This table gives calculated values of the density, minimum optical phonon frequency and maximum zone-centre phonon frequency without LO shift for 12 crystals that contain aluminium, obtained with PBEsol in Quantum ESPRESSO 7.5.

| crystal | density (g/cm³) | min. optical phonon at Γ (cm⁻¹) | max. phonon at Γ, no LO shift (cm⁻¹) |
|---|---|---|---|
| AlBN2 (Pmc2_1) | 3.39 | 251.3 | 1007.45 |
| Al2BN3 (I-4m2) | 3.34 | 260.1 | 973.41 |
| GaAlN2 (P4/nmm) | 5.83 | 157.2 | 713.60 |
| YAlGa2N4 (P-42m) | 5.12 | 165.0 | 686.26 |
| Al2BAs3 (I-4m2) | 4.08 | 80.8 | 582.18 |
| AlP3N4 (P-43m) | 3.25 | -625.7 | 453.51 |
| LiAlCu2 (Heusler) | 5.49 | 138.9 | 442.48 |
| Al2InAs2N (I-4m2) | 4.85 | 54.1 | 432.70 |
| LiHfAlPd (F-43m) | 8.58 | 168.7 | 417.72 |
| AlRu (NiAs type) | 7.76 | 90.8 | 369.81 |
| AlAgTe2 (P-4m2) | 5.39 | 38.5 | 339.83 |
| HfAlAu (half-Heusler) | 11.15 | 163.6 | 261.38 |

In most of the table, where the density is higher, the maximum zone-centre phonon frequency without LO shift is lower. Compare GaAlN2 (density 5.83 g/cm³, maximum zone-centre phonon frequency without LO shift 713.60 cm⁻¹) with Al2InAs2N (density 4.85 g/cm³, maximum zone-centre phonon frequency without LO shift 432.70 cm⁻¹). The density is higher for GaAlN2, but the maximum zone-centre phonon frequency without LO shift is higher, contrary to the tendency. Likewise, AlBN2 has a higher density than AlP3N4 (3.39 g/cm³ versus 3.25 g/cm³), while the maximum zone-centre phonon frequency without LO shift of AlBN2 is higher (1007.45 cm⁻¹ versus 453.51 cm⁻¹). The density ranges from 3.25 g/cm³ for AlP3N4 to 11.15 g/cm³ for HfAlAu. Of the crystals in the table, 6 contain nitrogen. Their mean density is 4.30 g/cm³, against 7.08 g/cm³ for the remaining crystals. A negative value in the phonon table is an imaginary frequency. It follows that the structure is not stable in the form considered.